Mean nearest-neighbour distance, formation energy and density in crystals of three elements

This table gives calculated mean nearest-neighbour distance, formation energy and density of 17 crystals of three elements. The calculations were done with PBEsol in Quantum ESPRESSO 7.5.

```
crystal,mean nearest-neighbour distance (Å),formation energy (eV/atom),density (g/cm³)
SiGe3O8 (R-3),1.848,-1.78,6.19
CdTiO3 (R-3),1.944,-2.36,5.92
TiSnO4 (Cmmm),1.979,-2.42,5.66
Y3GaO6 (R3),2.087,-3.15,5.55
Al2BP3 (C222_1),2.122,-0.40,2.56
ScInN2 (Pmma),2.124,-0.91,5.63
AlIn3N4 (R-3m),2.230,-0.15,7.75
Hf2CO (R-3m),2.257,-1.86,13.38
Ga6AsP5 (P3m1),2.365,-0.39,4.37
TiTa2Co9 (P4/mmm),2.507,-0.25,11.49
In3SbAs2 (P3m1),2.663,-0.14,5.63
Hf3Mo3Sn2 (R32),2.709,-0.16,12.00
ZnHg2Te3 (I-4m2),2.735,-0.20,7.26
LaAl2Pb2 (P-3m1),2.925,-0.12,7.31
Mg2CdBi2 (P-3m1),2.985,-0.08,6.81
GeBi2Te4 (I-4m2),3.003,-0.05,7.32
SrCa6Si (P4/mmm),3.452,-0.03,2.13
```

At 3.452 Å, the mean nearest-neighbour distance of SrCa6Si is the largest in the table. At 1.848 Å, that of SiGe3O8 is the smallest. A higher formation energy tends to come with a larger mean nearest-neighbour distance. The trend does not always hold. SiGe3O8 has a higher formation energy than Y3GaO6 (-1.78 eV/atom against -3.15 eV/atom), yet its mean nearest-neighbour distance is smaller: 1.848 Å compared with 2.087 Å.